The table gives the ionisation energy, minimum direct gap and mean nearest-neighbour distance of 12 single layers, all of which I computed at the LAK level using VASP.

| crystal | ionisation energy (eV) | minimum direct gap (eV) | mean nearest-neighbour distance (Å) |
|---|---|---|---|
| CdCl2 | 8.588 | 4.756 | 2.6813 |
| LiIO4 | 8.997 | 3.774 | 1.8148 |
| BiBr3 | 7.650 | 3.590 | 2.9112 |
| AlSe | 5.331 | 3.135 | 2.4598 |
| GeS2 | 6.160 | 2.336 | 2.2470 |
| Bi2S3 | 6.834 | 2.082 | 2.8092 |
| SnSe2 | 6.523 | 1.678 | 2.7412 |
| WSe2 | 5.270 | 1.628 | 2.5542 |
| Zr2SeS3 | 6.640 | 1.531 | 2.6037 |
| PbBi2Te4 | 5.615 | 1.488 | 3.2062 |
| SrBiS2F | 5.433 | 1.399 | 2.5760 |
| WTeSe | 4.879 | 1.295 | 2.6194 |

Crystals with a larger minimum direct gap tend to have a higher ionisation energy as well. An exception: AlSe has a larger minimum direct gap than Zr2SeS3 (3.135 eV against 1.531 eV), yet its ionisation energy of 5.331 eV is lower than the 6.640 eV of Zr2SeS3. The minimum direct gap ranges from 1.295 eV for WTeSe to 4.756 eV for CdCl2.